Comparing mean nearest-neighbour distance and density across crystals that contain tantalum

I calculated the mean nearest-neighbour distance and density of 9 crystals that contain tantalum with CHGNet 0.3.0. The program used was the chgnet package. The results are collected in the table. The mean atomic mass depends only on the chemical formula. It is therefore not a calculated property.

```
crystal	structure	mean atomic mass (u)	mean nearest-neighbour distance (Å)	density (g/cm³)
TaVO5	P-1	44.6	1.8305	6.31
TaAlO4	P-4m2	45.3	1.9122	7.34
TaVO4	Cmmm	49.3	2.0036	7.09
Ba2TaFeO6	Fm-3m	60.7	2.2016	7.32
TaNb3C4	P-6m2	63.5	2.1525	7.86
ZrTaNbN3	C2/c	67.9	2.1984	9.95
Ba2LaTaO6	R-3	69.1	2.2092	6.90
TiTaWN3	Cm	75.8	2.1568	12.06
TaNbWMoN4	Pmm2	76.2	2.1987	11.95
```

In most cases, a higher density goes with a higher mean atomic mass. Comparing TaAlO4 and Ba2LaTaO6 shows an exception. The density is higher for TaAlO4 (7.34 g/cm³) than for Ba2LaTaO6 (6.90 g/cm³). The mean atomic mass, however, is lower for TaAlO4 (45.3 u) than for Ba2LaTaO6 (69.1 u). Density is the mean atomic mass over the volume per atom. For Ba2LaTaO6, the mean atomic mass is higher than for TaAlO4. However, each atom of Ba2LaTaO6 occupies 16.611 Å³, while each atom of TaAlO4 occupies only 10.251 Å³. This extra room makes Ba2LaTaO6 the less dense of the two. I split the table into two groups. The 3 crystals that contain nitrogen have a mean density of 11.32 g/cm³. For the rest, the mean is 7.14 g/cm³. A similar density does not mean a similar mean atomic mass. TaAlO4 and Ba2TaFeO6 show this with a density of 7.34 g/cm³ and 7.32 g/cm³, but a mean atomic mass of 45.3 u and 60.7 u.